## Films with (001) faces that contain germanium: density of states near the Fermi level, work function, surface energy and mean nearest-neighbour distance

Listed are 7 films with (001) faces that contain germanium and their density of states near the Fermi level, work function, surface energy and mean nearest-neighbour distance. The calculations used r2SCAN and were carried out in the unnamed code.

<table>
<tr><th>crystal</th><th>crystal structure</th><th>film</th><th>DOS within 0.2 eV of the Fermi level (states/eV per atom)</th><th>work function (eV)</th><th>surface energy (J/m²)</th><th>mean nearest-neighbour distance (Å)</th></tr>
<tr><td>NiRuGe2(001)</td><td>P2_1</td><td>14.2 Å</td><td>0.494</td><td>4.55</td><td>1.976</td><td>2.3877</td></tr>
<tr><td>TiSiGe(001)</td><td>C2/c</td><td>4.4 Å</td><td>0.595</td><td>3.77</td><td>1.625</td><td>2.5038</td></tr>
<tr><td>CoIrSiGe(001)</td><td>P2_1</td><td>9.4 Å</td><td>0.677</td><td>4.73</td><td>1.442</td><td>2.3383</td></tr>
<tr><td>HfCo4Ge6(001)</td><td>I-42m</td><td>8.5 Å</td><td>0.499</td><td>5.06</td><td>1.330</td><td>2.3426</td></tr>
<tr><td>RhGe(001)</td><td>P2_13</td><td>12.1 Å</td><td>0.514</td><td>4.55</td><td>1.306</td><td>2.4701</td></tr>
<tr><td>NiPdGe(001)</td><td>P4/nmm</td><td>18.6 Å</td><td>0.170</td><td>4.39</td><td>1.171</td><td>2.4132</td></tr>
<tr><td>ThGe2(001)</td><td>Cmcm</td><td>7.9 Å</td><td>0.402</td><td>3.73</td><td>0.976</td><td>2.7195</td></tr>
</table>

In most pairs of crystals, the one with the larger work function has the smaller mean nearest-neighbour distance. Not every crystal fits. HfCo4Ge6(001) has the larger work function (5.06 eV, against 4.73 eV for CoIrSiGe(001)) but the larger mean nearest-neighbour distance (2.3426 Å, against 2.3383 Å). The work function ranges from 3.73 eV for ThGe2(001) to 5.06 eV for HfCo4Ge6(001).